Below you'll find longitudinal speed of sound, elastic constant C13, Young's modulus and transverse speed of sound for 12 crystals that contain lead. These are calculated values. I used UPET with PET-MAD-S 1.6.

| crystal | longitudinal speed of sound (km/s) | C13 (GPa) | Young's modulus (GPa) | transverse speed of sound (km/s) |
|---|---|---|---|---|
| Si4PbC5 (R3m) | 8.071 | 69.65 | 308 | 4.891 |
| ZnPbP2 (P-4m2) | 4.302 | 49.92 | 82 | 2.353 |
| MgPbAsP (R3m) | 3.819 | 25.36 | 51 | 1.965 |
| BaW2PbO8 (I-4) | 3.487 | 48.56 | 44 | 1.476 |
| SiSn2Pb (P-4m2) | 3.420 | 34.69 | 51 | 1.803 |
| CdPbAs2 (P-4m2) | 3.390 | 42.44 | 50 | 1.688 |
| GePb3C2 (P3m1) | 3.317 | 39.52 | 71 | 1.771 |
| Pb2BrClF2 (P4mm) | 3.094 | 34.93 | 49 | 1.601 |
| K2Pb2SbP (P3m1) | 2.946 | 15.90 | 38 | 1.724 |
| Cu2HgPbTe4 (I-42m) | 2.914 | 39.49 | 31 | 1.275 |
| SnPb3 (P-4m2) | 2.563 | 28.61 | 33 | 1.271 |
| HgPbBi2 (P3m1) | 2.243 | 22.05 | 19 | 0.879 |

For elastic constant C13, Si4PbC5 is at the top with 69.65 GPa. K2Pb2SbP is at the bottom with 15.90 GPa. Crystals with a higher elastic constant C13 mostly have a higher longitudinal speed of sound as well. It's a tendency, not a rule. Compare GePb3C2 with MgPbAsP. GePb3C2 has a higher elastic constant C13 (39.52 GPa against 25.36 GPa). Its longitudinal speed of sound, though, is lower: 3.317 km/s against 3.819 km/s.